**Calculated maximum atomic spin moment and formation energy of crystals of three elements**

The following table collects maximum atomic spin moment and formation energy for 9 crystals of three elements. These are calculated values, obtained with PBE using VASP. The mean atomic mass in the table is not a result of the calculations. It follows directly from the formula.

| crystal | mean atomic mass (u) | max. spin moment of an atom (μB) | formation energy (eV/atom) |
|---|---|---|---|
| LaCo4P12 (Im-3) | 44 | 0.0 | -0.59 |
| Zn4Be8Ni (I4/mmm) | 30 | 0.0 | 0.15 |
| CaCoGe2 (Immm) | 61 | 0.0 | -0.42 |
| Y3Ni4Ge6 (P2_1/m) | 72 | 0.0 | -0.70 |
| ScAlCo (Amm2) | 44 | 0.3 | -0.48 |
| FeW2B2 (P4/mbm) | 89 | 1.6 | -0.39 |
| Fe5Hg3Ge2 (Cmcm) | 103 | 2.5 | 0.15 |
| LuMnSi (Pnma) | 86 | 2.8 | -0.56 |
| La3Cr2Ga7 (Cmmm) | 84 | 3.0 | -0.34 |

If we take the 3 crystals that contain cobalt, their mean maximum atomic spin moment is 0.1 μB. For the remaining crystals it is 1.6 μB. Crystals with a larger maximum atomic spin moment tend to have a higher mean atomic mass as well. An exception is ScAlCo. Its maximum atomic spin moment (0.3 μB) is larger than that of Y3Ni4Ge6 (0.0 μB), while its mean atomic mass (44 u) is lower than that of Y3Ni4Ge6 (72 u). A further exception is La3Cr2Ga7 compared with FeW2B2: its maximum atomic spin moment is larger (3.0 μB against 1.6 μB), yet its mean atomic mass is lower (84 u against 89 u).